# Calculated degree of spin polarisation near the Fermi level and maximum atomic spin moment of crystals of space group Fm-3m

Using FLEUR with WC, we computed the degree of spin polarisation near the Fermi level and maximum atomic spin moment of 9 crystals of space group Fm-3m, and the table reports the results. Prior to these calculations, the structures were relaxed with PBEsol. The mean atomic mass in the table is not a result of the calculations but follows directly from the formula.

| crystal | mean atomic mass (u) | degree of spin polarisation (%) | max. spin moment of an atom (μB) |
|---|---|---|---|
| Ba2ZrRuO6 | 56.29 | 91.86 | 1.22 |
| Fe3Sn | 71.56 | 33.32 | 2.59 |
| Na2OsBr6 | 79.51 | 83.76 | 1.15 |
| Mn3Ga | 58.63 | 27.25 | 1.14 |
| Ag6Mo | 106.17 | 7.28 | 2.63 |
| FeIr7 | 175.17 | 25.60 | 2.68 |
| ZrRuPb2O6 | 70.27 | 78.48 | 1.21 |
| K2OsBr6 | 83.09 | 95.73 | 1.18 |
| CrHg6 | 179.36 | 17.82 | 3.80 |

In general, the mean atomic mass is higher where the maximum atomic spin moment is larger, with some exceptions. Compared with Na2OsBr6, Ba2ZrRuO6 has a larger maximum atomic spin moment (1.22 μB versus 1.15 μB) but a mean atomic mass that is lower (56.29 u versus 79.51 u), contrary to the general tendency. With almost equal maximum atomic spin moments (2.63 μB for Ag6Mo, 2.68 μB for FeIr7), the two crystals still differ distinctly in mean atomic mass: 106.17 u against 175.17 u.